## Crystals of space group P6_3mc: calculated longitudinal speed of sound, band gap and elastic constant C33

The table lists the longitudinal speed of sound, band gap and elastic constant C33 of 15 crystals of space group P6_3mc, as calculated with r2SCAN in VASP 6.6.1.

| crystal | longitudinal speed of sound (km/s) | band gap (eV) | C33 (GPa) |
|---|---|---|---|
| MgS | 6.585 | 4.2 | 102 |
| Si2GeC3 | 10.523 | 2.1 | 548 |
| MgCd2Te3 | 3.385 | 1.6 | 68 |
| Si2SnC3 | 8.890 | 1.4 | 480 |
| AlGaInN3 | 7.228 | 1.3 | 365 |
| KSnP | 4.133 | 1.2 | 49 |
| Ga4SbP3 | 5.561 | 0.9 | 178 |
| Si2PbC3 | 7.172 | 0.7 | 435 |
| KSnAs | 3.641 | 0.7 | 43 |
| SiSn | 5.188 | 0.6 | 141 |
| KSnSb | 3.225 | 0.5 | 33 |
| KGeSb | 3.658 | 0.5 | 45 |
| Ga4SbAs3 | 4.807 | 0.5 | 154 |
| HgS | 3.231 | 0.0 | 89 |
| Ga4SbN3 | 5.527 | 0.0 | 257 |

- The highest longitudinal speed of sound in the table is found for Si2GeC3 (10.523 km/s), the lowest for KSnSb (3.225 km/s).
- Where the elastic constant C33 is higher, the longitudinal speed of sound is mostly higher too.
- Against the trend, a higher elastic constant C33 is found for HgS than for KGeSb (89 GPa and 45 GPa), whereas the longitudinal speed of sound of HgS is lower: 3.231 km/s, compared with 3.658 km/s.
- Among the crystals, 3 contain carbon. Their mean longitudinal speed of sound is 8.862 km/s, against 4.681 km/s for the remainder.
- A steady fall of the longitudinal speed of sound is found down the group in the series KSnP 4.133 km/s, KSnAs 3.641 km/s, KSnSb 3.225 km/s.